**Table of maximum gap near the Fermi level and defect formation energy for gallium vacancies**

This table summarises the maximum gap near the Fermi level and defect formation energy of 6 gallium vacancies. Each value comes from an r2SCAN calculation run in VASP.

```
crystal,crystal structure,defect,max. gap near the Fermi level (eV),defect formation energy (eV)
GaBO3,R-3c,"Ga vacancy, cell of 39 atoms",4.80,11.028
Ga2CdO4,spinel,"Ga vacancy, cell of 27 atoms",1.55,9.498
GaCuO2,R-3m,"Ga vacancy, cell of 27 atoms",1.50,6.423
AlGa4InP6,P3m1,"Ga vacancy (site 2 of 4), cell of 35 atoms",1.15,4.751
AlGa5Sb6,C222,"Ga vacancy (site 3 of 3), cell of 23 atoms",0.39,2.467
K2Ga3,I4/mmm,"Ga vacancy (4-fold site), cell of 29 atoms",0.32,1.065
```

Every crystal occupies the same position whether the table is sorted by maximum gap near the Fermi level or by defect formation energy. The mean maximum gap near the Fermi level is 2.62 eV among the 3 crystals that contain oxygen and 0.62 eV among the rest. The maximum gap near the Fermi level ranges from 0.32 eV for the Ga vacancy in K2Ga3 to 4.80 eV for the Ga vacancy in GaBO3. All defects are treated as neutral. Their energies refer to atoms exchanged with the pure elements.